### Crystals that contain magnesium: formation energy, maximum zone-centre phonon frequency without LO shift and lattice thermal conductivity at 300 K

Given below are formation energy, maximum zone-centre phonon frequency without LO shift and lattice thermal conductivity at 300 K of 7 crystals that contain magnesium, as calculated with PBEsol using Quantum ESPRESSO 7.5. The mean atomic mass is given by the chemical formula alone and was not calculated.

| crystal | formation energy (eV/atom) | mean atomic mass (u) | max. phonon at Γ, no LO shift (cm⁻¹) | lattice thermal conductivity at 300 K (W/(m K)) |
|---|---|---|---|---|
| Mg3ZnO4 (P4/mmm) | -2.433 | 25 | 597.89 | 18.78 |
| Mg2Si (antifluorite) | -0.155 | 26 | 281.10 | 10.48 |
| MgZnO2 (Pmmn) | -2.078 | 30 | 525.59 | 11.29 |
| MgZn2O3 (P-3m1) | -1.838 | 34 | 559.48 | 7.35 |
| MgZn2O3 (I-4m2) | -1.863 | 34 | 578.44 | 30.75 |
| KMgAs (P4/nmm) | -0.680 | 46 | 295.50 | 4.00 |
| MgTe (wurtzite) | -0.822 | 76 | 259.61 | 8.65 |

The highest maximum zone-centre phonon frequency without LO shift is found for Mg3ZnO4 (597.89 cm⁻¹), the lowest for MgTe (259.61 cm⁻¹). Where the maximum zone-centre phonon frequency without LO shift is higher, the formation energy is usually lower. Compare Mg2Si (maximum zone-centre phonon frequency without LO shift 281.10 cm⁻¹, formation energy -0.155 eV/atom) with MgTe (maximum zone-centre phonon frequency without LO shift 259.61 cm⁻¹, formation energy -0.822 eV/atom). Mg2Si has the higher maximum zone-centre phonon frequency without LO shift, yet the higher formation energy. A mean maximum zone-centre phonon frequency without LO shift of 565.35 cm⁻¹ is found for the 4 crystals that contain oxygen, against 278.74 cm⁻¹ for the rest.